For 18 oxygen interstitials in crystals that contain oxygen, the maximum shift of a host atom and defect formation energy given here were computed with MACE-MPA-0, using MACE.

```
crystal        crystal structure                            defect  max. shift of a host atom (Å)  defect formation energy (eV)
Hf4Si2GeSnO16              P-4m2  O interstitial, cell of 25 atoms                          0.810                          2.07
NaLiO                   P6_3/mmc  O interstitial, cell of 25 atoms                          0.729                         -0.48
LaAlO3                      Imma  O interstitial, cell of 41 atoms                          0.866                          2.31
Si3GeO8                     Cmmm  O interstitial, cell of 25 atoms                          0.693                          4.61
LaCu7O12                    Im-3  O interstitial, cell of 41 atoms                          0.514                          1.98
ZrHfTiGeO8                   I-4  O interstitial, cell of 25 atoms                          0.663                          2.10
TiGeO4                   P-42_1m  O interstitial, cell of 25 atoms                          0.494                          2.12
LiAg3O2                     Ibam  O interstitial, cell of 25 atoms                          0.323                          0.69
Mg7ZnO8                     C2/m  O interstitial, cell of 33 atoms                          0.647                          2.22
ZrO2                    P4_2/mnm  O interstitial, cell of 25 atoms                          0.522                          1.30
AlInO3                       R32  O interstitial, cell of 41 atoms                          0.726                          1.72
SiGe3O8                     Cmmm  O interstitial, cell of 25 atoms                          0.672                          3.94
MgCdSn2O6                     R3  O interstitial, cell of 41 atoms                          0.758                          1.64
ZrHfO4                        Pc  O interstitial, cell of 25 atoms                          0.859                          1.68
ZrHfSi2O8                  I-4m2  O interstitial, cell of 37 atoms                          0.721                          2.51
SrSiO3          cubic perovskite  O interstitial, cell of 41 atoms                          0.692                          3.16
BaSrTi2O6                   Amm2  O interstitial, cell of 31 atoms                          0.910                          1.64
MgZn2O3                       Cm  O interstitial, cell of 37 atoms                          0.793                          1.23
```

At 4.61 eV, the defect formation energy of the O interstitial in Si3GeO8 is the highest listed, whereas that of the O interstitial in NaLiO, at -0.48 eV, is the lowest. Plotted against each other, the defect formation energy and the maximum shift of a host atom of these crystals scatter without a clear trend. Averaged over the 5 crystals that contain silicon, the defect formation energy is 3.26 eV, against 1.55 eV for the rest.